Crystals that contain gallium: c-axis product of resistivity and mean free path and Debye temperature

The table lists the c-axis product of resistivity and mean free path and Debye temperature of 8 crystals that contain gallium, calculated with PBEsol in the unnamed code.

```
crystal,c-axis product of resistivity and mean free path (×10⁻¹⁶ Ω m²),elastic Debye temperature (K)
GaAg2Au (P-6m2),13.8,216.76
AlGaAu (R-3m),10.2,233.46
LaGa3Pt (I4mm),17.9,252.57
YGaAu (P6_3/mmc),7.6,282.72
Ta3GaRu2 (P4/mmm),25.0,304.60
TiGa2Ag (I-4m2),7.5,323.27
TiGa2Ag (P-6m2),34.0,359.93
AlGaRu2 (P4/mmm),6.0,484.40
```

Among the crystals listed, AlGaRu2 has the highest Debye temperature (484.40 K) and GaAg2Au the lowest (216.76 K). Comparing c-axis product of resistivity and mean free path with Debye temperature across the table reveals no clear trend.